Here we collect 14 crystals of space group R-3m. For each one the table gives the density of states near the Fermi level and Fermi velocity, calculated with r2SCAN using VASP. Before running these calculations, we relaxed all structures with PBEsol.

```
crystal	DOS within 0.2 eV of the Fermi level (states/eV per atom)	mean Fermi velocity (×10⁵ m/s)
TiSnN2	0.161	2.9
CoRu	1.261	4.1
Mo2N	0.531	4.2
Cd2TeS	0.203	4.9
TiSnC2	0.170	5.0
Ca2N	0.267	5.1
NbW	1.042	5.2
TiCdBi2	0.636	5.7
ScTiC2	0.421	6.0
RhRu	0.969	6.4
ZrNbC2	0.299	6.7
IrRu	0.855	7.3
HfCdBi2	0.363	7.9
InAg	0.350	12.4
```

Knowing the Fermi velocity of one of these crystals tells you little about its density of states near the Fermi level. Here is a clean group trend in Fermi velocity, increasing at every step: CoRu 4.1 ×10⁵ m/s, RhRu 6.4 ×10⁵ m/s, IrRu 7.3 ×10⁵ m/s. Compare Ca2N and NbW. Their Fermi velocity is close (5.1 ×10⁵ m/s versus 5.2 ×10⁵ m/s), while their density of states near the Fermi level is not (0.267 states/eV per atom versus 1.042 states/eV per atom).